# Effective electron mass and band gap for a set of crystals of space group R-3m

Here are calculated values for 11 crystals of space group R-3m, covering effective electron mass and band gap, obtained with mBJ using VASP. Before these calculations, all structures had been relaxed with PBE. The mean atomic mass in the table is not a calculated result but follows directly from the formula.

```
crystal    mean atomic mass (u)  electron mass (mₑ)  band gap (eV)
NiO                       37.35                0.37            4.3
CsAgF2                    69.69                0.57            4.0
NaLi6BiO6                 26.40                0.72            2.6
YInN2                     57.94                0.24            2.5
ScAuF4                    52.99                0.94            2.4
Li6AgBiO6                 32.46                0.55            2.2
RbBiO2                    81.61                0.43            1.8
CsAuF2                    91.97                0.62            1.7
GaP                       50.35                0.32            1.5
HfSn3S8                   65.92                0.51            1.5
Sn2Se3S                   84.40                0.39            1.0
```

ScAuF4 has the largest effective electron mass in the table at 0.94 mₑ, while YInN2 has the smallest at 0.24 mₑ. In this table the band gap and the effective electron mass show no clear relation to each other. Splitting the table, the 3 crystals that contain fluorine come to a mean effective electron mass of 0.71 mₑ, and the others to 0.44 mₑ.